Below you will find 10 crystals of space group C2/m, together with their minimum direct gaps. These numbers were calculated using GPAW 26.7.0 and PBEsol+D3(BJ). The crystal structures used here had already been relaxed with PBEsol, which is a different method. The mean atomic mass is fixed by the formula alone, so it does not depend on the calculations.

```
crystal   mean atomic mass (u)  minimum direct gap (eV)
KHgTe                   122.43                     0.58
KHgSe                   106.22                     0.83
KHgO                     85.23                     1.05
In2Ge2O7                 44.26                     2.00
Ga2O3                    37.49                     2.25
MgZnO2                   30.42                     2.38
ZnSiO3                   28.29                     2.82
SiGeO4                   27.45                     4.09
NaN3                     16.25                     4.33
Li4BrCl3                 26.75                     5.51
```

The minimum direct gap ranges from 0.58 eV for KHgTe up to 5.51 eV for Li4BrCl3. As a rule, crystals with a larger minimum direct gap have a lower mean atomic mass, though there are exceptions. Compare Li4BrCl3 with NaN3. Although Li4BrCl3 has the larger minimum direct gap of the two (5.51 eV and 4.33 eV), its mean atomic mass of 26.75 u is higher than the 16.25 u of NaN3.